**Computed distance to the site's neighbours and change in volume per atom for antimony-doped crystals**

For 14 antimony-doped crystals, the table gives the distance to the site's neighbours and change in volume per atom as calculated with PBEsol in the unnamed code.

```
crystal	crystal structure	defect	mean distance to neighbours (Å)	change in volume (%)
SiGeSn2O8	Imm2	Sb-doped, cell of 48 atoms	2.010	1.059
ScInSi2O7	C2	Sb-doped, cell of 33 atoms	2.016	3.510
Ba2Nb5O9	P4/mmm	Sb-doped, cell of 32 atoms	2.266	3.553
Si3Ge4C3	R3m	Sb-doped, cell of 30 atoms	2.359	4.849
ZrTiPb2O6	Pmm2	Sb-doped, cell of 40 atoms	2.582	0.042
CdCuAgSiS4	I-4	Sb-doped, cell of 32 atoms	2.616	2.106
SiGe6Sn	P3m1	Sb-doped, cell of 32 atoms	2.634	0.364
Pt2MoSi3	Pmc2_1	Sb-doped, cell of 24 atoms	2.710	2.721
YScPt2Bi2	P-4m2	Sb-doped, cell of 24 atoms	2.731	-0.732
MgS	rock salt	Sb-doped, cell of 54 atoms	2.762	1.909
AuPdSn8	C222	Sb-doped, cell of 30 atoms	2.931	0.034
PbTe	rock salt	Sb-doped, cell of 32 atoms	3.143	-0.929
BaTe	rock salt	Sb-doped, cell of 32 atoms	3.483	0.067
Sr3SnO	Pm-3m	Sb-doped, cell of 35 atoms	3.621	-0.299
```

As a tendency, crystals whose change in volume per atom is larger have a smaller distance to the site's neighbours. A counterexample is Sb-doped MgS, whose change in volume per atom of 1.909 % is larger than the 0.042 % of Sb-doped ZrTiPb2O6, while its distance to the site's neighbours, 2.762 Å, is larger than the 2.582 Å found for Sb-doped ZrTiPb2O6. Averaged over the 6 crystals that contain silicon, the change in volume per atom is 2.435 %, against 0.456 % for the rest. No crystal in the table exceeds the change in volume per atom of Sb-doped Si3Ge4C3 (4.849 %), and none falls below that of Sb-doped PbTe (-0.929 %).